This table reports the maximum shift of a host atom and gap between filled and empty levels of 9 point defects in crystals that contain gallium, calculated with PBE+D3(BJ) using VASP.

| crystal | crystal structure | defect | max. shift of a host atom (Å) | gap between filled and empty levels (eV) |
|---|---|---|---|---|
| GaTlSe2 | P-6m2 | H interstitial, cell of 33 atoms | 1.6 | 0.000 |
| GaIn5Se5S | P3m1 | Se interstitial, cell of 37 atoms | 1.0 | 0.344 |
| NbGaSe2S2 | Pm | Ga vacancy, cell of 23 atoms | 0.6 | 0.046 |
| GaInSe2 | R3m | In interstitial, −1.6% biaxial strain in the (0001) plane, cell of 29 atoms | 0.3 | 0.000 |
| GaIn3Se4 | P3m1 | Se vacancy (site 2 of 4), cell of 31 atoms | 0.3 | 0.379 |
| GaIn3Se2S2 | R3m | S vacancy (site 2 of 2), cell of 31 atoms | 0.2 | 0.470 |
| Ga3InTe2Se2 | P3m1 | Ga-on-In antisite, cell of 32 atoms | 0.2 | 0.177 |
| Ga4TeSeS2 | R3m | Se vacancy, cell of 31 atoms | 0.2 | 0.000 |
| GaInS2 | P-6m2 | Li interstitial, cell of 33 atoms | 0.1 | 0.000 |

With 1.6 Å, the H interstitial in GaTlSe2 shows the largest maximum shift of a host atom in the table, while the smallest maximum shift of a host atom, 0.1 Å, belongs to the Li interstitial in GaInS2. No clear relation between the maximum shift of a host atom and the gap between filled and empty levels is apparent in this table. Averaged over the 6 entries that contain indium, the maximum shift of a host atom is 0.3 Å, whereas the remaining crystals average 0.8 Å.